Let's start with the table. It has 14 crystals that contain manganese, and the net spin moment per atom, density of states near the Fermi level and degree of spin polarisation near the Fermi level for each come from calculations with rev-vdW-DF2 in VASP.

```json
[
  {"crystal": "MnSi (P2_13)", "net moment per atom (μB)": 0.46, "DOS within 0.2 eV of the Fermi level (states/eV per atom)": 0.69, "degree of spin polarisation (%)": 40},
  {"crystal": "Mn3Te4 (R-3m)", "net moment per atom (μB)": 0.54, "DOS within 0.2 eV of the Fermi level (states/eV per atom)": 0.90, "degree of spin polarisation (%)": 0},
  {"crystal": "Mn2Ge2O5 (P-3m1)", "net moment per atom (μB)": 0.63, "DOS within 0.2 eV of the Fermi level (states/eV per atom)": 0.46, "degree of spin polarisation (%)": 68},
  {"crystal": "TiMnSe2Br2 (Pmm2)", "net moment per atom (μB)": 0.79, "DOS within 0.2 eV of the Fermi level (states/eV per atom)": 0.47, "degree of spin polarisation (%)": 31},
  {"crystal": "MnSeS (P2/m)", "net moment per atom (μB)": 0.90, "DOS within 0.2 eV of the Fermi level (states/eV per atom)": 0.55, "degree of spin polarisation (%)": 27},
  {"crystal": "Mn2CoNiGe2 (P-6m2)", "net moment per atom (μB)": 0.95, "DOS within 0.2 eV of the Fermi level (states/eV per atom)": 0.78, "degree of spin polarisation (%)": 18},
  {"crystal": "MnFeTe2 (P-4m2)", "net moment per atom (μB)": 0.95, "DOS within 0.2 eV of the Fermi level (states/eV per atom)": 0.51, "degree of spin polarisation (%)": 26},
  {"crystal": "MnGe (P2_13)", "net moment per atom (μB)": 0.97, "DOS within 0.2 eV of the Fermi level (states/eV per atom)": 0.63, "degree of spin polarisation (%)": 4},
  {"crystal": "Mn2Sb2Te5 (P-3m1)", "net moment per atom (μB)": 1.08, "DOS within 0.2 eV of the Fermi level (states/eV per atom)": 0.28, "degree of spin polarisation (%)": 13},
  {"crystal": "MnGeSeS (Pm)", "net moment per atom (μB)": 1.21, "DOS within 0.2 eV of the Fermi level (states/eV per atom)": 0.24, "degree of spin polarisation (%)": 6},
  {"crystal": "MnPtGe (P4_2/mmc)", "net moment per atom (μB)": 1.34, "DOS within 0.2 eV of the Fermi level (states/eV per atom)": 0.52, "degree of spin polarisation (%)": 12},
  {"crystal": "MnPtSb (P4_2/mmc)", "net moment per atom (μB)": 1.45, "DOS within 0.2 eV of the Fermi level (states/eV per atom)": 0.48, "degree of spin polarisation (%)": 15},
  {"crystal": "MnPtAs (P4_2/mmc)", "net moment per atom (μB)": 1.45, "DOS within 0.2 eV of the Fermi level (states/eV per atom)": 0.46, "degree of spin polarisation (%)": 11},
  {"crystal": "MnPb (P2_13)", "net moment per atom (μB)": 1.55, "DOS within 0.2 eV of the Fermi level (states/eV per atom)": 0.96, "degree of spin polarisation (%)": 47}
]
```

- The density of states near the Fermi level spans from 0.24 states/eV per atom for MnGeSeS up to 0.96 states/eV per atom for MnPb.
- For density of states near the Fermi level and net spin moment per atom, there's no clear pattern across the table.
- The 3 crystals that contain selenium have a mean density of states near the Fermi level of 0.42 states/eV per atom, and the rest have one of 0.61 states/eV per atom.